# Maximum shift of a host atom and outward shift of the neighbours in a set of point defects in crystals that contain tantalum

The table below lists the maximum shift of a host atom and outward shift of the neighbours of 14 point defects in crystals that contain tantalum, all of which were calculated with PBEsol in the unnamed code.

```
crystal         crystal structure                                                     defect  max. shift of a host atom (Å)  mean outward shift of neighbours (Å)
TaGaCd2P4                    Pmm2                               Cd vacancy, cell of 31 atoms                            1.2                                 -0.31
LiTa2AgO6                      R3                 Ta vacancy (site 1 of 2), cell of 39 atoms                            0.9                                  0.16
Sr3TaGa3Si2O14               P321                        Ta-on-Ga antisite, cell of 46 atoms                            0.4                                  0.06
TaCr3Ag2S8                   R-3m                        Cr-on-Ag antisite, cell of 28 atoms                            0.3                                 -0.08
SrTaO3           cubic perovskite                               Ta vacancy, cell of 39 atoms                            0.3                                  0.10
Ta7Nb9                      Pm-3m                 Ta vacancy (site 1 of 3), cell of 31 atoms                            0.2                                 -0.17
Ta5NbN6                        Cm                 Ta vacancy (site 3 of 4), cell of 23 atoms                            0.2                                  0.10
TaN                       WC type                               Ta vacancy, cell of 35 atoms                            0.2                                  0.10
TiTaSi2                     P-6m2                               Ta vacancy, cell of 35 atoms                            0.1                                 -0.10
Ta2As3P                        Cm  Ta vacancy (next to 5 As, 3 P and 1 Ta), cell of 35 atoms                            0.1                                 -0.02
TiTaAl2                    P4/mmm                               Al vacancy, cell of 31 atoms                            0.1                                 -0.02
HfTa4C5                      C2/m          Hf-on-Ta antisite (site 1 of 2), cell of 30 atoms                            0.0                                  0.03
Ta2NbN3                        P3                 Nb vacancy (3-fold site), cell of 35 atoms                            0.0                                  0.02
Ta6Nb                         R-3                        Nb-on-Ta antisite, cell of 35 atoms                            0.0                                 -0.01
```

The outward shift of the neighbours ranges from -0.31 Å for the Cd vacancy in TaGaCd2P4, which has the smallest outward shift of the neighbours, up to 0.16 Å for the Ta vacancy in LiTa2AgO6, which has the largest outward shift of the neighbours. The maximum shift of a host atom does not follow the outward shift of the neighbours in any obvious pattern across this set of crystals. If the table is split into the 3 crystals that contain oxygen and the others, the mean outward shift of the neighbours is 0.11 Å for the first group and -0.04 Å for the second.